Using Quantum ESPRESSO 7.5 with PBE, we computed the maximum gap near the Fermi level, distance to the site's neighbours and change in volume per atom of 12 point defects in crystals that contain fluorine. The table summarizes the results.

| crystal | crystal structure | defect | max. gap near the Fermi level (eV) | mean distance to neighbours (Å) | change in volume (%) |
|---|---|---|---|---|---|
| MgZnF4 | Cmmm | Ga-doped, −2% biaxial strain in the (001) plane, cell of 24 atoms | 3.7 | 2.1066 | 1.5 |
| InBF4 | Pnma | Se-doped, cell of 24 atoms | 1.9 | 2.1734 | 8.4 |
| BaF2 | fluorite | 12.5% Cs | 6.6 | 2.9398 | 3.3 |
| CsBe2BO3F2 | R32 | Ge-doped, cell of 36 atoms | 3.4 | 1.7816 | 2.8 |
| SrClF | P4/nmm | Pb-doped, cell of 24 atoms | 5.3 | 2.5658 | 0.4 |
| CsLaNF | R3m | S-doped, cell of 28 atoms | 1.6 | 2.8924 | 4.2 |
| CaF2 | fluorite | Si-doped, cell of 24 atoms | 4.7 | 2.4690 | 2.3 |
| YF3 | Pnma | 25% Ti | 4.2 | 2.1494 | -5.2 |
| BaCdSbF | P4/nmm | 12.5% Te | 0.3 | 3.0751 | 0.5 |
| ScF3 | ReO3 type | In-doped, cell of 32 atoms | 5.9 | 2.0727 | 1.1 |
| CdPtF6 | R-3 | In-doped, cell of 32 atoms | 1.0 | 2.1327 | 1.6 |
| K2TiF6 | P-3m1 | Tl-doped, cell of 27 atoms | 4.1 | 3.0234 | 2.3 |

In this set, the change in volume per atom is largest for Se-doped InBF4 (8.4 %) and smallest for YF3 with 25% Ti (-5.2 %). Within this set, change in volume per atom and maximum gap near the Fermi level appear unrelated.